Here we turn to 6 films that contain lutetium, whose electron affinity, ionisation energy and band gap were calculated with PBE. All calculations were made in SIESTA, and the table below sets out the results. Before these calculations were made, the structures were relaxed with PBEsol, a different method.

<table>
<tr><th>crystal</th><th>crystal structure</th><th>film</th><th>electron affinity (eV)</th><th>ionisation energy (eV)</th><th>band gap (eV)</th></tr>
<tr><td>LuTaO4(010)</td><td>P2/c</td><td>16.2 Å</td><td>3.450</td><td>7.51</td><td>4.1</td></tr>
<tr><td>LuNbO4(110)</td><td>I4_1/amd</td><td>7.6 Å</td><td>3.631</td><td>7.21</td><td>3.6</td></tr>
<tr><td>Lu2S3(0001)</td><td>R-3c</td><td>12.0 Å</td><td>4.894</td><td>7.05</td><td>2.2</td></tr>
<tr><td>LuCuS2(11-20)</td><td>P3m1</td><td>7.6 Å</td><td>2.813</td><td>4.55</td><td>1.7</td></tr>
<tr><td>Lu2Tl5Bi3Te10(11-20)</td><td>–</td><td>11 Å, Lu at the surface</td><td>3.860</td><td>4.29</td><td>0.4</td></tr>
<tr><td>LuAuSn(110)</td><td>half-Heusler</td><td>4.6 Å</td><td>3.203</td><td>3.58</td><td>0.4</td></tr>
</table>

On the whole, the ionisation energy is higher where the band gap is larger. This is a tendency, not a strict law.